Comparison of electron affinity, ionisation energy and band gap across films with (110) faces

Calculations with HISS in the unnamed plane-wave code gave the electron affinity, ionisation energy and band gap of the 14 films with (110) faces shown below. All structures had been relaxed with HSE06 before these calculations.

| crystal | crystal structure | film | electron affinity (eV) | ionisation energy (eV) | band gap (eV) |
|---|---|---|---|---|---|
| ZnMoO4(110) | P2/c | 3.6 Å | 3.707 | 9.41 | 5.699 |
| Mg2V2O7(110) | C2/m | 5.0 Å | 4.002 | 9.32 | 5.316 |
| TiO2(110) | Pbcn | 10.5 Å | 3.998 | 9.04 | 5.037 |
| HfO2(110) | Pca2_1 | 7.2 Å | 1.400 | 7.35 | 5.948 |
| NiMoO4(110) | Cmcm | 14.1 Å | 2.985 | 6.89 | 3.901 |
| Cd2SeS(110) | I-42d | 8.4 Å | 3.949 | 6.76 | 2.807 |
| Cu2SiS3(110) | Cmc2_1 | 10.9 Å | 3.463 | 6.44 | 2.981 |
| CuBSe2(110) | I-42d | 5.6 Å | 4.087 | 6.38 | 2.294 |
| MgHgTe2(110) | I-42d | 6.8 Å | 3.481 | 6.02 | 2.534 |
| MoO2(110) | fluorite | 8.7 Å | 2.676 | 5.57 | 2.897 |
| La2SeNF(110) | C2/m | 15.1 Å | 1.825 | 5.20 | 3.373 |
| Ga2GeTe(110) | I-42d | 12.6 Å | 3.830 | 5.15 | 1.319 |
| Sr2ZnAsP(110) | Cmc2_1 | 4.1 Å | 1.851 | 3.63 | 1.776 |
| Ba3ZnN2O(110) | P4/mmm | 11.5 Å | 1.317 | 2.97 | 1.652 |

At the two ends of the range in ionisation energy stand ZnMoO4(110), with 9.41 eV, and Ba3ZnN2O(110), with 2.97 eV. The band gap and the ionisation energy broadly increase together across the table. An exception is La2SeNF(110). With a larger band gap than Cd2SeS(110) (3.373 eV and 2.807 eV), it has the lower ionisation energy (5.20 eV and 6.76 eV).